A look at bulk modulus and band gap in crystals of two elements

For 11 crystals of two elements, we calculated the bulk modulus and band gap. The calculations used r2SCAN+SOC and were carried out in the unnamed plane-wave code.

```
crystal     structure  bulk modulus (GPa)  band gap (eV)
K2Te     antifluorite                  14           2.39
TlI         CsCl type                  20           1.08
Na2Te    antifluorite                  21           2.44
LiI         rock salt                  21           4.66
Li2Te    antifluorite                  27           2.68
AlSb      zinc blende                  56           1.30
HgF2         fluorite                 106           1.07
AuZn        CsCl type                 139           0.00
InN          wurtzite                 140           0.09
InN       zinc blende                 140           0.00
LuN         rock salt                 186           0.15
```

At the top of the bulk modulus scale sits LuN, with 186 GPa. At the bottom sits K2Te, with 14 GPa. In most cases, the crystals with the higher bulk modulus show the smaller band gap. Li2Te and TlI break the pattern. The bulk modulus of Li2Te, 27 GPa, is higher than the 20 GPa of TlI. Even so, its band gap is larger: 2.68 eV against 1.08 eV. On average, the bulk modulus is 155 GPa for the 3 crystals that contain nitrogen. For the rest, it is 50 GPa. The series Li2Te 27 GPa, Na2Te 21 GPa, K2Te 14 GPa swaps one element for the next one down its group. Each swap lowers the bulk modulus.